# Computed elastic constant C33, Debye temperature and band gap of crystals that contain magnesium

The table lists the elastic constant C33, Debye temperature and band gap of 7 crystals that contain magnesium, which we calculate with PBEsol in Quantum ESPRESSO 7.5.

```
crystal   structure  C33 (GPa)  elastic Debye temperature (K)  band gap (eV)
MgCO3          R-3c        148                          736.7            5.0
Ca2MgO3       P-3m1        252                          692.6            4.0
MgSiO3         R-3c        148                          648.5            3.7
LiMg        WC type         56                          330.2            0.0
MgZn3Se4      I-42m         80                          259.9            1.5
Mg3TeSeS       P3m1         76                          237.3            1.3
MgHgSe2         R3m         72                          173.9            0.2
```

MgCO3 has the largest band gap in the table (5.0 eV), and LiMg has the smallest band gap (0.0 eV). Crystals with a higher elastic constant C33 mostly have a larger band gap as well. Ca2MgO3 departs from this tendency. Its elastic constant C33 is higher than that of MgCO3 (252 GPa against 148 GPa), but its band gap is smaller (4.0 eV against 5.0 eV). For the 3 crystals that contain oxygen, the mean band gap is 4.2 eV, compared with 0.8 eV for the rest.

As a rule, PBEsol gives band gaps below the measured ones.